The work function and density of states near the Fermi level given here for 8 films that contain aluminium come from LDA calculations in CP2K 2026.2. The crystal structures were relaxed beforehand with r2SCAN.

| crystal | crystal structure | film | work function (eV) | DOS within 0.2 eV of the Fermi level (states/eV per atom) |
|---|---|---|---|---|
| AlCuAg(100) | Imm2 | 9.1 Å | 4.5 | 0.383 |
| Al3CuAg(11-20) | P3m1 | 4.2 Å | 4.6 | 0.369 |
| ZrAl3(100) | I4/mmm | 4.0 Å | 4.1 | 0.644 |
| Al2GaInTe3Se(010) | Immm | 5.8 Å | 4.4 | 0.396 |
| Sc3Al(0001) | P6_3/mmc | 9.9 Å | 3.9 | 1.672 |
| MgAlB4(100) | Immm | 4.6 Å | 4.9 | 0.357 |
| Ti2AlCu(110) | Pmmm | 6.9 Å | 4.5 | 1.173 |
| Ti3Al2Mo(10-10) | P-3m1 | 7.7 Å | 4.0 | 0.973 |

The density of states near the Fermi level is highest for Sc3Al(0001) and lowest for MgAlB4(100), at 1.672 states/eV per atom and 0.357 states/eV per atom. Crystals with a higher density of states near the Fermi level mostly have a smaller work function. Ti2AlCu(110) and ZrAl3(100) run against the tendency. Ti2AlCu(110) has the higher density of states near the Fermi level, 1.173 states/eV per atom against 0.644 states/eV per atom, yet the larger work function, 4.5 eV against 4.1 eV.